Calculated distance to the site's neighbours, density of states near the Fermi level and change in volume per atom of point defects in crystals that contain zirconium

We calculated the distance to the site's neighbours, density of states near the Fermi level and change in volume per atom of 17 point defects in crystals that contain zirconium with r2SCAN in VASP. The results are collected in the table.

\begin{tabular}{lrrrrr}
\hline
crystal & crystal structure & defect & mean distance to neighbours (Å) & DOS within 0.4 eV of the Fermi level (states/eV per atom) & change in volume (\%) \\
\hline
Zr3Ag & P4/mmm & 16.7\% Sc, −1\% biaxial strain in the (001) plane & 3.1030 & 1.3 & 0.814 \\
ZrAl3 & I4/mmm & 4.17\% Hg & 2.9505 & 0.3 & 1.248 \\
Zr3Ti5Si8 & Pm & 20\% Ag & 2.7517 & 0.5 & 2.090 \\
ZrTi2PdSi4 & Pm & 12.5\% Ge & 2.6722 & 0.5 & 1.488 \\
ZrNb3C4 & R-3m & 6.25\% P & 2.4521 & 0.3 & 2.751 \\
ZrN & rock salt & O-doped, cell of 32 atoms & 2.3901 & 0.3 & 0.169 \\
Zr3HfN4 & Pm-3m & O-doped, cell of 64 atoms & 2.3755 & 0.3 & 0.057 \\
Zr6CN5 & P2/m & O-doped, cell of 24 atoms & 2.3637 & 0.3 & 0.032 \\
Zr2HfN3 & P-3m1 & 8.33\% Nb & 2.3277 & 0.3 & -0.592 \\
Zr3MoC4 & R-3m & 6.25\% B & 2.3178 & 0.2 & 0.506 \\
ZrTiCN & P4/mmm & Mo-doped, cell of 32 atoms & 2.3119 & 0.3 & -0.039 \\
Zr2Hf2CN3 & R3m & 16.7\% O & 2.3096 & 0.3 & 0.000 \\
ZrHfN2 & C2/m & 6.25\% C & 2.2600 & 0.3 & 0.557 \\
ZrHf3N4 & P4/mmm & C-doped, cell of 32 atoms & 2.2468 & 0.3 & 0.537 \\
Zr2HfTiN4 & P4/mmm & 25\% W & 2.2308 & 0.4 & -2.310 \\
ZrTiC2 & R-3m & 25\% W & 2.1960 & 0.2 & -0.597 \\
ZrTiN2 & P-6m2 & 25\% Ta & 2.1939 & 0.4 & -1.662 \\
\hline
\end{tabular}

The largest distance to the site's neighbours belongs to Zr3Ag with 16.7% Sc (3.1030 Å). The smallest belongs to ZrTiN2 with 25% Ta (2.1939 Å). As a tendency, the distance to the site's neighbours is larger for the crystals with a larger change in volume per atom. ZrHfN2 with 6.25% C and O-doped Zr6CN5 run against this tendency. The change in volume per atom is 0.557 % for ZrHfN2 with 6.25% C and 0.032 % for O-doped Zr6CN5, but the distance to the site's neighbours of ZrHfN2 with 6.25% C, 2.2600 Å, is smaller than that of O-doped Zr6CN5, 2.3637 Å. The 10 crystals that contain nitrogen have a mean distance to the site's neighbours of 2.3010 Å. For the others, the mean is 2.6348 Å.